Listed below are the defect formation energy, maximum shift of a host atom and outward shift of the neighbours of 16 point defects in crystals that contain arsenic, as obtained from calculations at the MACE-MPA-0 level with MACE.

```
crystal      crystal structure                                                                                      defect  defect formation energy (eV)  max. shift of a host atom (Å)  mean outward shift of neighbours (Å)
AlIn5As6                    Cm                                           Al-on-As antisite (site 1 of 6), cell of 24 atoms                           1.5                           0.04                                   0.0
Ga2InAs3                  Pmm2                                                         As-on-In antisite, cell of 24 atoms                           1.3                           0.07                                  -0.1
Al6As5P                   P3m1                                            P-on-As antisite (site 4 of 5), cell of 36 atoms                          -0.3                           0.08                                  -0.1
Al2GaAs2P                 P3m1                                                          P-on-Ga antisite, cell of 24 atoms                           1.7                           0.10                                  -0.1
Tl3AsSe3                   R3m                                                         As-on-Se antisite, cell of 28 atoms                           1.2                           0.11                                  -0.1
AsP                          –                                     As-on-P antisite (site 3 of 3), sheet, cell of 36 atoms                           0.0                           0.12                                   0.1
In6Sb5As                 P-4m2                                           As-on-Sb antisite (site 1 of 3), cell of 24 atoms                          -0.2                           0.13                                  -0.1
Al2In3As3P2                R3m                                  In-on-Al antisite (next to 3 As and 1 P), cell of 30 atoms                           0.5                           0.16                                   0.1
In2CdSiAs4               I-42m                                                         In-on-Si antisite, cell of 32 atoms                           0.2                           0.21                                   0.2
AlGa2As3                    Cm                                                  Al vacancy (site 1 of 2), cell of 23 atoms                           3.0                           0.26                                  -0.2
Ga3InAs2P2                Pmm2  Ga vacancy (next to 2 As and 2 P), +1% biaxial strain in the (001) plane, cell of 31 atoms                           2.6                           0.28                                  -0.2
Al3As2P                   Imm2                                                                 P vacancy, cell of 29 atoms                           3.6                           0.33                                  -0.3
AlIn3As4                   R3m                                                  In vacancy (site 3 of 3), cell of 31 atoms                           1.9                           0.36                                  -0.3
GaInAs2                   P3m1                                                  In vacancy (site 1 of 3), cell of 47 atoms                           2.1                           0.39                                  -0.3
Ga2AsP                    P3m1                                                                As vacancy, cell of 35 atoms                           2.6                           0.51                                  -0.4
Al3SbAsP                  P3m1                                                                Sb vacancy, cell of 23 atoms                           2.2                           0.58                                  -0.4
```

With a defect formation energy of 3.6 eV, the P vacancy in Al3As2P stands at the top of the set. The P-on-As antisite in Al6As5P stands at the bottom, with -0.3 eV. For most pairs of crystals in the table, the one with the higher defect formation energy has the smaller outward shift of the neighbours. The In-on-Al antisite in Al2In3As3P2 and the P-on-As antisite in Al6As5P go against this tendency. The In-on-Al antisite in Al2In3As3P2 has the higher defect formation energy of the two (0.5 eV against -0.3 eV). Yet its outward shift of the neighbours is larger: 0.1 Å against -0.1 Å. Another departure is seen for the Al-on-As antisite in AlIn5As6 relative to the As-on-Sb antisite in In6Sb5As, where a higher defect formation energy of 1.5 eV, against -0.2 eV, is accompanied by an outward shift of the neighbours that is larger (0.0 Å as opposed to -0.1 Å for the As-on-Sb antisite in In6Sb5As). The mean defect formation energy is 2.2 eV for the 6 entries that contain gallium and 1.1 eV for all other entries.

The defects considered carry no charge. Their energies are stated for atoms exchanged with the pure elements.